**The mean nearest-neighbour distance and work function of films with (10-10) faces that contain antimony**

For 9 films with (10-10) faces that contain antimony, we calculated the mean nearest-neighbour distance and work function with PBEsol, using GPAW, and gathered the results in the table.

```
crystal            crystal structure                     film  mean nearest-neighbour distance (Å)  work function (eV)
Mn3Sb2As(10-10)                    –  10 Å, As at the surface                               2.5977                4.66
CrPtSb2(10-10)                 P-3m1                    3.6 Å                               2.6570                4.83
MnSb(10-10)                        –  10 Å, Sb at the surface                               2.6613                4.58
Na2Li4InSb(10-10)               R-3m                    6.9 Å                               2.8295                3.13
CrPtSbAs(10-10)                    –   7 Å, As at the surface                               2.6110                4.89
Mn3BiSb2(10-10)                    –  10 Å, Bi at the surface                               2.6867                4.33
Mn3Sb2P(10-10)                     –   10 Å, P at the surface                               2.5617                4.72
CrPtBiSb(10-10)                    –   7 Å, Bi at the surface                               2.6989                4.35
CrPtSbP(10-10)                     –    7 Å, P at the surface                               2.5500                4.95
```

Of all the crystals here, CrPtSbP(10-10) has the largest work function (4.95 eV) and Na2Li4InSb(10-10) the smallest (3.13 eV). Here mean nearest-neighbour distance and work function pull in opposite directions. Where the mean nearest-neighbour distance is larger, the work function is usually smaller. The trend does not hold for CrPtSb2(10-10) and Mn3Sb2As(10-10). With 2.6570 Å against 2.5977 Å, CrPtSb2(10-10) is the one whose mean nearest-neighbour distance is larger, but its work function is larger (4.83 eV against 4.66 eV).